For 8 crystals of space group P2 I calculated the bulk modulus and Poisson's ratio with SevenNet-0, using SevenNet. The results are in the table.

```json
[
  {"crystal": "Cu5Au5Sn2", "bulk modulus (GPa)": 117.7, "Poisson's ratio": 0.4574},
  {"crystal": "NiCu2Ag", "bulk modulus (GPa)": 129.6, "Poisson's ratio": 0.3851},
  {"crystal": "AlCuW2O8", "bulk modulus (GPa)": 159.5, "Poisson's ratio": 0.3723},
  {"crystal": "LuScTaNbO8", "bulk modulus (GPa)": 151.6, "Poisson's ratio": 0.3362},
  {"crystal": "MgCdW2O8", "bulk modulus (GPa)": 122.0, "Poisson's ratio": 0.3359},
  {"crystal": "HfTiNb2Si8", "bulk modulus (GPa)": 148.7, "Poisson's ratio": 0.3300},
  {"crystal": "SiGeSn2O8", "bulk modulus (GPa)": 205.4, "Poisson's ratio": 0.2953},
  {"crystal": "AlGaCdS4", "bulk modulus (GPa)": 35.5, "Poisson's ratio": 0.2660}
]
```

Plotting the Poisson's ratio against the bulk modulus for these crystals gave no clear pattern.